**Mean nearest-neighbour distance and density of crystals of space group Pmmm**

The mean nearest-neighbour distance and density were calculated for 12 crystals of space group Pmmm. The method is PET-OMAD-S. The program is UPET.

| crystal | mean nearest-neighbour distance (Å) | density (g/cm³) |
|---|---|---|
| Zr2SiGeO8 | 1.933 | 5.24 |
| HfSnO4 | 2.073 | 8.14 |
| YZrB4 | 2.078 | 5.68 |
| Ti3NbC4 | 2.152 | 5.80 |
| Ta3VC4 | 2.163 | 12.72 |
| TiNb7N8 | 2.164 | 8.10 |
| Hf2TiMoSi4 | 2.571 | 8.14 |
| TiTaSiGe | 2.573 | 8.81 |
| Hf2NbVSi4 | 2.603 | 8.13 |
| Ti2CdSi | 2.731 | 6.14 |
| Na3InSe2 | 2.768 | 3.01 |
| Cd4TeSeS2 | 2.769 | 6.70 |

The density varies without a clear pattern as the mean nearest-neighbour distance changes. The largest value of the density is 12.72 g/cm³, for Ta3VC4. The smallest is 3.01 g/cm³, for Na3InSe2. The mean nearest-neighbour distance of Ti3NbC4 is 2.152 Å, that of Ta3VC4 is 2.163 Å. These are almost equal. The density, however, is 5.80 g/cm³ for Ti3NbC4 and 12.72 g/cm³ for Ta3VC4.